For 16 crystals that contain platinum, the minimum optical phonon frequency and basal-plane Drude plasma energy given below were obtained from r2SCAN calculations performed with the unnamed code.

```
crystal            min. optical phonon at Γ (cm⁻¹)  basal-plane Drude plasma energy (eV)
PtRh (P-3m1)                                  34.8                                  7.43
Pt2W (I4/mmm)                                 62.3                                  2.63
Pt2Mo (I4/mmm)                                71.6                                  2.80
AlCu2Pt (P-3m1)                               72.0                                  7.42
PtRh (P4/nmm)                                 83.5                                  7.83
Cu3Pt2 (P-3m1)                                89.3                                  2.96
CuPt2 (I4/mmm)                                93.5                                  7.31
Pt3W (I4/mmm)                                101.0                                  5.68
ZrPtRuSi2 (I-4m2)                            105.9                                  4.33
NbPt2 (I4/mmm)                               107.5                                  4.63
Cu2PtRh (P4mm)                               108.9                                  5.96
AlCu2Pt (I-4m2)                              110.4                                  6.32
Al3Pt2 (P-3m1)                               112.3                                  6.07
AlCuPt2 (I-4m2)                              113.0                                  5.03
Al3CuPt (P3m1)                               117.3                                  5.62
NiCu2Pt (I4/mmm)                             142.2                                  6.28
```

The minimum optical phonon frequency is highest for NiCu2Pt (142.2 cm⁻¹) and lowest for PtRh (P-3m1) (34.8 cm⁻¹). In the present data, the basal-plane Drude plasma energy gives no reliable indication of the minimum optical phonon frequency.